Here are 12 crystals that contain titanium. The columns show minimum optical phonon frequency, maximum zone-centre phonon frequency without LO shift and volume per atom. These are calculated values. The method is PET-MAD-S 1.6+D3(BJ), and the program is UPET 0.3.1. One column is not computed: the mean atomic mass. It is taken from the formula.

```
crystal	structure	min. optical phonon at Γ (cm⁻¹)	mean atomic mass (u)	max. phonon at Γ, no LO shift (cm⁻¹)	volume per atom (Å³)
HfTiCl8	P2	43.51	51.00	448.97	26.0
CsRbTiF6	P3m1	62.24	42.25	577.87	16.9
Ba2ZrTiO6	Amm2	93.04	50.97	703.49	13.9
HfTiS4	I-4	81.28	59.10	405.90	26.2
TiPtS4	P2/m	-131.61	61.86	360.20	19.0
TiCdCl6	C2	40.05	46.62	337.45	25.0
Hf3TiSe8	C2/m	47.10	101.26	254.83	24.2
TiNF	half-Heusler	82.19	26.96	557.83	9.7
Ba2HfTiO6	P4/mmm	-270.97	59.70	701.43	13.6
HfTiBr8	P2	34.46	86.56	343.36	30.9
HfTiI8	P2	28.51	124.16	276.00	38.6
TiWO5	I4mm	-180.27	44.53	1030.68	17.1
```

There is an inverse trend here. Where the volume per atom is larger, the maximum zone-centre phonon frequency without LO shift is mostly lower. Not every pair fits. TiWO5 has the larger volume per atom, 17.1 Å³ compared with 9.7 Å³ for TiNF. Its maximum zone-centre phonon frequency without LO shift, 1030.68 cm⁻¹, is higher than the 557.83 cm⁻¹ of TiNF. One element moves down its group in HfTiCl8 448.97 cm⁻¹, HfTiBr8 343.36 cm⁻¹, HfTiI8 276.00 cm⁻¹. Each step lowers the maximum zone-centre phonon frequency without LO shift. The table lists frequencies as negative numbers in some rows. By convention, a negative value marks an imaginary frequency. So the structure is not stable in this form.